Each row below is one of 10 films with (110) faces, with its electron affinity, mean nearest-neighbour distance and surface energy as calculated by the unnamed code using PBE.

```
crystal,crystal structure,film,electron affinity (eV),mean nearest-neighbour distance (Å),surface energy (J/m²)
HgSe(110),zinc blende,19.9 Å,5.247,2.668,0.137
InAgSe2(110),I-42d,13.1 Å,4.788,2.610,0.265
GaAs(110),zinc blende,16.3 Å,4.157,2.475,0.572
ZnSe(110),zinc blende,14.2 Å,4.101,2.448,0.314
HfSiO4(110),I4_1/amd,4.7 Å,3.879,1.736,1.184
AlP(110),zinc blende,3.9 Å,3.753,2.300,0.708
AlAs(110),zinc blende,4.1 Å,3.696,2.411,0.568
InP(110),zinc blende,4.2 Å,3.585,2.510,0.467
Sc3InN4(110),P4/mmm,11.4 Å,3.022,2.219,0.998
RbKCl2(110),P4/mmm,19.7 Å,1.294,3.235,0.105
```

Looking at surface energy and mean nearest-neighbour distance side by side, most crystals with a higher surface energy show a smaller mean nearest-neighbour distance. An example that goes the other way: the surface energy of GaAs(110) (0.572 J/m²) is higher than that of ZnSe(110) (0.314 J/m²), and still GaAs(110) has a larger mean nearest-neighbour distance, 2.475 Å compared with 2.448 Å.